### A table of crystals that contain selenium with their band gaps

The table below lists the band gaps of 8 crystals that contain selenium, as calculated with WC in SIESTA 5.4.2. All structures entered the calculations in the form obtained from an earlier relaxation with PBE. The mean atomic mass requires no calculation of the kind described above, since it is fixed by the formula.

```
crystal      structure  band gap (eV)  mean atomic mass (u)
Ga2SeS          Pmn2_1          1.250                    63
AlGaSe3             Cc          1.206                    67
In8TeSeS6           Cm          1.201                    82
Pb2SeS          P4/mmm          0.367                   131
Mg2InAgSe4          Cm          0.198                    73
InAgHg2Se4          Cm          0.000                   117
MnSnSe3             R3          0.000                    82
Cd3Hg2Te4Se      I-4m2          0.000                   133
```

The mean band gap is 0.939 eV among the 3 crystals that contain sulfur and 0.281 eV among the rest. On the whole, crystals with a higher mean atomic mass have a smaller band gap. The tendency does not hold in every case. Compare Pb2SeS and MnSnSe3: the former has the higher mean atomic mass (131 u against 82 u), but its band gap is larger (0.367 eV against 0.000 eV).